### A comparison of maximum atomic spin moment, substitution energy and change in volume per atom among chlorine-doped crystals that contain oxygen

This section collects the maximum atomic spin moment, substitution energy and change in volume per atom of 18 chlorine-doped crystals that contain oxygen. Every value was obtained from PBEsol calculations carried out in the unnamed code.

| crystal | crystal structure | defect | max. spin moment of an atom (μB) | substitution energy (eV) | change in volume (%) |
|---|---|---|---|---|---|
| ThO2 | I4/mmm | Cl-doped, −2% biaxial strain in the (001) plane, cell of 24 atoms | 0.038 | 7.086 | 2.385 |
| La2Si2O7 | P2_1/m | Cl-doped, cell of 44 atoms | 0.103 | 5.531 | 2.418 |
| Ca2GeO4 | P2_1/c | Cl-doped, cell of 28 atoms | 0.131 | 3.559 | 5.325 |
| Li3AsO4 | Pmn2_1 | Cl-doped, cell of 32 atoms | 0.142 | 3.328 | 5.495 |
| Na2SO4 | Fddd | Cl-doped, cell of 28 atoms | 0.147 | 3.056 | 10.342 |
| TiO2 | Pbcn | Cl-doped, cell of 24 atoms | 0.179 | 3.744 | 5.585 |
| Na4SeSO8 | F222 | Cl-doped, cell of 28 atoms | 0.220 | 1.593 | 7.823 |
| ZnWO4 | P2/c | Cl-doped, cell of 24 atoms | 0.282 | 3.311 | 6.585 |
| NbVIr2O8 | Pmmm | Cl-doped, cell of 24 atoms | 0.658 | 3.671 | 3.932 |
| NiS2O8 | R3 | Cl-doped, cell of 33 atoms | 0.749 | 0.486 | 5.336 |
| TiV3O8 | Cmmm | Cl-doped, cell of 24 atoms | 0.937 | 2.357 | 4.611 |
| Hf2TiVO8 | Pm | Cl-doped, cell of 24 atoms | 1.160 | 2.537 | -1.187 |
| Mg2VO4 | spinel | Cl-doped, cell of 28 atoms | 1.342 | 3.215 | 4.354 |
| Ba2LaRuO6 | R-3 | Cl-doped, cell of 30 atoms | 1.549 | 1.203 | 3.180 |
| Ni3TeO6 | R3 | Cl-doped, cell of 40 atoms | 1.552 | 2.392 | 3.164 |
| LiMg6MnO8 | P4/mmm | Cl-doped, cell of 32 atoms | 3.629 | 4.771 | 5.901 |
| GdTaO4 | C2/c | Cl-doped, cell of 24 atoms | 6.769 | 4.839 | 5.691 |
| Gd2O3 | Ia-3 | Cl-doped, cell of 40 atoms | 6.775 | 3.680 | 2.218 |

The substitution energy and the maximum atomic spin moment do not appear to be related in any consistent way for these crystals. Although the substitution energy of Cl-doped NbVIr2O8 (3.671 eV) is close to that of Cl-doped Gd2O3 (3.680 eV), the maximum atomic spin moment is 0.658 μB for the one and 6.775 μB for the other.

The defects are neutral, and their energies refer to atoms exchanged with the pure elements.